The densities of states near the Fermi level of crystals of four elements

The values in the table were not taken from experiment but calculated with r2SCAN in the unnamed code: they gave the densities of states near the Fermi level of 12 crystals of four elements. We took the crystal structures as previously relaxed with LDA. Only the mean atomic mass was independent of the calculations, being fixed by the formula of each crystal.

```
crystal            DOS within 0.2 eV of the Fermi level (states/eV per atom)  mean atomic mass (u)
In2SiSnO6 (I4/m)                                                        0.28                    47
Nb3Ge2Sn2C3 (R3m)                                                       0.66                    70
Hf3Ge2Sn2C3 (R3m)                                                       0.25                    95
Hf2Sn2Pb3C3 (R3m)                                                       0.45                   125
Si3Ge3Sn2C2 (R3m)                                                       0.16                    56
Ga5AsP2N2 (R3m)                                                         0.06                    51
Ga2In2As3F3 (R3)                                                        0.18                    65
Si3Sn2Pb2C3 (R3m)                                                       0.20                    77
HfTiTaN3 (P3m1)                                                         0.36                    75
Al2InBSb4 (R3m)                                                         0.05                    83
InBiTeO2 (I4mm)                                                         0.17                    97
Si3Ge2Sn2C3 (R3m)                                                       0.16                    50
```

At one end of the range stood Nb3Ge2Sn2C3, with a density of states near the Fermi level of 0.66 states/eV per atom, the highest density of states near the Fermi level in the table. At the other end stood Al2InBSb4, with 0.05 states/eV per atom. Sorting the crystals by density of states near the Fermi level left their mean atomic mass values in no recognisable order.